Calculated net spin moment per atom and density of states near the Fermi level of films with (110) faces

The net spin moment per atom and density of states near the Fermi level in this table belong to 12 films with (110) faces and result from calculations with r2SCAN in the unnamed code. A separate PBEsol relaxation fixed the crystal structures before this step.

| crystal | crystal structure | film | net moment per atom (μB) | DOS within 0.2 eV of the Fermi level (states/eV per atom) |
|---|---|---|---|---|
| Mn2NiPd(110) | – | 8 Å, Mn at the surface | 2.276 | 0.54 |
| Fe2CoNiB2(110) | Fmm2 | 3.6 Å | 1.114 | 0.55 |
| Fe3Sn(110) | Fm-3m | 6.3 Å | 2.000 | 0.57 |
| In2CoNi(110) | P4/mmm | 4.4 Å | 0.467 | 0.58 |
| Ta2CoRu(110) | P4/mmm | 6.4 Å | 0.200 | 0.63 |
| AlFe(110) | – | 8 Å, Al at the surface | 1.069 | 0.64 |
| MnNi2Sn(110) | Heusler | 4.2 Å | 1.252 | 0.70 |
| AlFe2Co(110) | – | 8 Å, Co at the surface | 1.667 | 0.78 |
| FeCo2Pt(110) | Pmmm | 4.2 Å | 1.853 | 0.79 |
| FeCo2Ni3(110) | P4mm | 5.2 Å | 1.498 | 0.88 |
| La2Co3(110) | Cmce | 6.4 Å | 0.499 | 0.89 |
| Fe2NiRu(110) | P4/mmm | 6.3 Å | 2.039 | 0.92 |

In this table the density of states near the Fermi level does not follow the net spin moment per atom in any clear way. The net spin moment per atom is largest for Mn2NiPd(110), at 2.276 μB, and smallest for Ta2CoRu(110), at 0.200 μB.